### Formation energy and density of states near the Fermi level of crystals that contain molybdenum from calculation

Using VASP 6.6.1 with r2SCAN, we calculated the formation energy and density of states near the Fermi level of 12 crystals that contain molybdenum, and the results are collected in the table. The mean atomic mass needs no calculation beyond the formula itself.

```
crystal,structure,mean atomic mass (u),formation energy (eV/atom),DOS within 0.2 eV of the Fermi level (states/eV per atom)
AlRuMo2,Heusler,79.99,0.17,1.21
NbPtIrMo5,Pmm2,119.99,-0.17,1.12
PtMo3,Cu3Au type,120.73,-0.08,0.76
W2Mo,Immm,154.54,0.40,0.68
GaMo,P2_13,82.84,0.06,0.67
NbMo,Cmm2,94.43,-0.07,0.65
W3MoN4,P3m1,87.94,-0.17,0.62
LiMoS2,R-3m,41.75,-0.92,0.57
Ti3MoSi4,Pmmm,43.99,-0.42,0.55
TaCrMo2P4,Pmm2,68.59,-0.65,0.44
RuMoSi,half-Heusler,75.03,-0.28,0.15
Mo2O3,R-3c,47.98,-1.91,0.14
```

At 0.40 eV/atom, the formation energy of W2Mo is the highest listed. Mo2O3 sits at the other end with −1.91 eV/atom. In general, a higher formation energy goes with a higher density of states near the Fermi level in this table. GaMo and NbPtIrMo5 run against this tendency: GaMo has the higher formation energy of the two (0.06 eV/atom against −0.17 eV/atom), yet its density of states near the Fermi level is lower (0.67 states/eV per atom against 1.12 states/eV per atom).